## Density, formation energy and mean nearest-neighbour distance of crystals of space group I4/mmm

In this exercise we look at 20 crystals of space group I4/mmm. Their density, formation energy and mean nearest-neighbour distance were calculated with PET-OMat-S, using UPET, and are listed in the table. Unlike the other columns, the mean atomic mass is not calculated but taken from the formula.

| crystal | mean atomic mass (u) | density (g/cm³) | formation energy (eV/atom) | mean nearest-neighbour distance (Å) |
|---|---|---|---|---|
| BaAu2S2 | 119 | 8.62 | −0.611 | 2.8524 |
| Pt3Sb | 177 | 17.08 | −0.180 | 2.8123 |
| HfPd2 | 130 | 12.63 | −0.825 | 2.8013 |
| TaMo2 | 124 | 12.51 | −0.163 | 2.7551 |
| Al6Ir | 51 | 5.31 | −0.258 | 2.7509 |
| Pt5Ir4 | 194 | 21.32 | 0.073 | 2.7504 |
| CuPd3 | 96 | 10.95 | −0.073 | 2.7150 |
| AlCo2Pt | 85 | 11.05 | −0.363 | 2.5840 |
| Co2NiCu11Pt2 | 79 | 10.78 | 0.017 | 2.5376 |
| SrCo2As2 | 71 | 6.43 | −0.605 | 2.5178 |
| CaCo2As2 | 62 | 6.19 | −0.598 | 2.4947 |
| NdNi2Si2 | 64 | 6.70 | −0.810 | 2.4893 |
| CaFe2As2 | 60 | 6.05 | −0.516 | 2.4857 |
| CoNi2Cu2 | 61 | 9.00 | 0.087 | 2.4736 |
| BaGa2B2 | 60 | 5.64 | 0.279 | 2.4609 |
| CoPd2Si6 | 49 | 5.43 | −0.300 | 2.4124 |
| SrCo2P2 | 53 | 5.36 | −0.855 | 2.4069 |
| Sc3GaN4 | 33 | 4.83 | −1.440 | 2.2144 |
| Ti3CN2 | 31 | 5.18 | −1.506 | 2.1269 |
| Hf2Ti2VN5 | 57 | 9.11 | −1.614 | 2.0878 |

Looking at the mean nearest-neighbour distance column, the largest value belongs to BaAu2S2 (2.8524 Å) and the smallest to Hf2Ti2VN5 (2.0878 Å). In most cases, a crystal with a higher mean atomic mass also has a larger mean nearest-neighbour distance. Against this tendency, NdNi2Si2 has a higher mean atomic mass than Al6Ir (64 u against 51 u) and still a smaller mean nearest-neighbour distance (2.4893 Å against 2.7509 Å). A second exception involves Pt5Ir4 and BaAu2S2. Pt5Ir4 has the higher mean atomic mass (194 u against 119 u), yet its mean nearest-neighbour distance of 2.7504 Å is smaller than the 2.8524 Å found for BaAu2S2.